## Lattice parameter a, shear modulus and bulk modulus of crystals of space group Fm-3m that contain fluorine

The lattice parameter a, shear modulus and bulk modulus listed here for 9 crystals of space group Fm-3m that contain fluorine are calculated values (PBE, VASP).

| crystal | a (Å) | shear modulus (GPa) | bulk modulus (GPa) |
|---|---|---|---|
| Cs2GaTlF6 | 9.3350 | 13 | 34.01 |
| Cs2RbGaF6 | 9.3321 | 14 | 32.00 |
| Rb2KCrF6 | 8.9687 | 16 | 35.78 |
| K2NaYF6 | 8.8849 | 18 | 35.34 |
| K2NaCrF6 | 8.4020 | 25 | 43.57 |
| KNaZn2F6 | 8.1926 | 31 | 72.31 |
| ZrNiF6 | 8.0732 | 35 | 84.29 |
| HfNiF6 | 8.0339 | 36 | 86.46 |
| TiNiF6 | 7.7812 | 39 | 88.76 |

No crystal in the table exceeds TiNiF6 in bulk modulus (88.76 GPa), and none falls below Cs2RbGaF6 (32.00 GPa). On the whole, the shear modulus is higher for crystals whose bulk modulus is higher. The tendency fails for Cs2GaTlF6 compared with Cs2RbGaF6. Its bulk modulus is higher (34.01 GPa against 32.00 GPa), but its shear modulus is lower (13 GPa against 14 GPa). Down the group, the bulk modulus shows no steady trend: TiNiF6 88.76 GPa, ZrNiF6 84.29 GPa, HfNiF6 86.46 GPa.